Results for films that contain arsenic: minimum direct gap, mean nearest-neighbour distance, ionisation energy and surface energy

Calculations with PBE in Quantum ESPRESSO have given us the minimum direct gap, mean nearest-neighbour distance, ionisation energy and surface energy of 8 films that contain arsenic, which are set out in the table below.

```
crystal             crystal structure    film  minimum direct gap (eV)  mean nearest-neighbour distance (Å)  ionisation energy (eV)  surface energy (J/m²)
InAs(10-10)                  wurtzite  11.3 Å                     0.52                               2.6454                   4.868                    0.4
GaInAsP(010)                   Pmc2_1   7.2 Å                     1.18                               2.4981                   4.864                    0.5
Ga4InAs5(11-20)                   R3m   8.3 Å                     1.03                               2.4918                   4.945                    0.5
AlAs(110)                 zinc blende  10.1 Å                     1.32                               2.4636                   5.310                    0.7
Ga2InAsP2(100)                   Imm2   8.1 Å                     1.35                               2.4157                   5.127                    0.6
Al2Ga3As3P2(11-20)                R3m   4.0 Å                     1.93                               2.3695                   5.489                    0.5
Al5As2P3(100)                    Imm2   4.0 Å                     2.19                               2.3312                   5.864                    0.6
Ga3AsPN(11-20)                   P3m1   3.7 Å                     2.26                               2.1223                   5.626                    0.2
```

Among these crystals, Ga3AsPN(11-20) has the largest minimum direct gap, at 2.26 eV, while InAs(10-10) has the smallest, at 0.52 eV. As the minimum direct gap becomes larger, the mean nearest-neighbour distance generally becomes smaller, though a few crystals may depart from this pattern. This tendency does not hold everywhere. GaInAsP(010) has a larger minimum direct gap than Ga4InAs5(11-20) (1.18 eV against 1.03 eV), yet its mean nearest-neighbour distance of 2.4981 Å is larger than the 2.4918 Å of Ga4InAs5(11-20). The mean minimum direct gap of the 4 crystals that contain indium is 1.02 eV. The crystals that remain have a mean minimum direct gap of 1.92 eV.